# The density and volume per atom of crystals that contain selenium

For this report I calculated the density and volume per atom of 16 crystals that contain selenium, using SevenNet-0 in SevenNet 0.13.0, and the results are gathered in the table below. Unlike the other columns, the mean atomic mass comes straight from the formula rather than from the calculations.

```
crystal,density (g/cm³),mean atomic mass (u),volume per atom (Å³)
SnPb6Se7 (R-3),7.618,136.76,29.811
Ag2Au2TeSe (Amm2),8.982,136.04,25.151
NaPb2Se6I (Fm-3m),5.895,103.81,29.242
BaZrSe3 (P6_3/mmc),5.290,93.09,29.224
LaNbSe4 (C2/c),5.539,91.28,27.367
Cd3Se2S (Cm),5.087,87.87,28.684
Zn5Te2Se3 (Imm2),5.252,81.90,25.894
Cd2SeO (R-3m),7.370,79.95,18.015
KInSe2 (I-42d),3.825,77.97,33.846
ZnCdSeS (Pmm2),4.836,72.21,24.792
NiCu2Se3 (P-6m2),5.859,70.45,19.966
Sc2ZnSe4 (spinel),4.582,67.31,24.396
MgZn2Se3 (Pmm2),4.383,65.33,24.749
Al3GaTe2Se2S2 (P1),3.662,62.79,28.476
AlCuSe2 (I-42d),4.638,62.12,22.240
MgZnSe2 (R3m),4.067,61.91,25.275
```

Looking at the density, the two ends of the range are Ag2Au2TeSe at 8.982 g/cm³ and Al3GaTe2Se2S2 at 3.662 g/cm³. On the whole, crystals with a higher mean atomic mass also have a higher density, although the pattern is not perfect. BaZrSe3 goes against this. Its mean atomic mass is higher than that of Cd2SeO (93.09 u against 79.95 u), yet its density is lower (5.290 g/cm³ against 7.370 g/cm³). BaZrSe3 has heavier atoms than Cd2SeO, yet it is the less dense crystal. This is because density equals the mean atomic mass divided by the volume per atom, and each atom in BaZrSe3 occupies more room (29.224 Å³ against 18.015 Å³).

This type of calculation does not establish that every crystal listed can be made. Some of them exist only on paper.